### Table of crystals of space group Cmc2_1 that contain sulfur with formation energy and band gap

Below are 12 crystals of space group Cmc2_1 that contain sulfur. The columns give their formation energy and band gap. These values come from PBE calculations in GPAW 26.7.0. Mean atomic mass is taken from the formula. It is not part of the computed results.

| crystal | formation energy (eV/atom) | band gap (eV) | mean atomic mass (u) |
|---|---|---|---|
| Li2S3 | -0.706 | 1.44 | 22 |
| Na2S3 | -0.665 | 1.09 | 28 |
| K2S3 | -0.809 | 1.25 | 35 |
| Na2GeS3 | -0.845 | 2.24 | 36 |
| Zn3SO2 | -1.179 | 1.25 | 43 |
| K3SbS4 | -0.911 | 2.15 | 46 |
| MgZnCdS2O | -1.187 | 1.16 | 47 |
| K3BiS4 | -0.782 | 1.22 | 57 |
| Ag2GeS3 | -0.232 | 0.37 | 64 |
| Cs2S3 | -0.840 | 1.35 | 72 |
| Cd3Se2S | -0.634 | 0.62 | 88 |
| PdPt2S3 | -0.155 | 0.00 | 99 |

Crystals with a larger band gap mostly have a lower formation energy. This is a tendency, not a strict rule. An exception: Li2S3 has a band gap of 1.44 eV, above the 1.16 eV of MgZnCdS2O. Its formation energy, -0.706 eV/atom, is higher than the -1.187 eV/atom of MgZnCdS2O. Na2GeS3 has the largest band gap in the table, at 2.24 eV. PdPt2S3 has the smallest, at 0.00 eV.